The table below lists the density of states near the Fermi level and lattice parameter a of 9 crystals of space group P6_3/mmc that contain carbon. All values were calculated with revTPSS in VASP.

```
crystal  DOS within 0.2 eV of the Fermi level (states/eV per atom)  a (Å)
V2AlC                                                         0.55   2.88
Mo2AlC                                                        0.50   3.00
GaMo2C                                                        0.55   3.03
Nb2AlC                                                        0.39   3.10
Nb2GaC                                                        0.42   3.14
Ti2CS                                                         0.25   3.19
TiC                                                           0.12   3.61
HfC                                                           0.08   3.82
ZrC                                                           0.10   3.88
```

Crystals with a larger lattice parameter a generally have a lower density of states near the Fermi level, although the relation is not strict. A counterexample is provided by GaMo2C and Mo2AlC. With a lattice parameter a of 3.03 Å, GaMo2C exceeds the 3.00 Å of Mo2AlC in this respect, yet its density of states near the Fermi level is higher: 0.55 states/eV per atom, as opposed to 0.50 states/eV per atom for Mo2AlC. Among the crystals in the table, 3 contain aluminium. Their mean density of states near the Fermi level is 0.48 states/eV per atom, compared with 0.25 states/eV per atom for the remainder.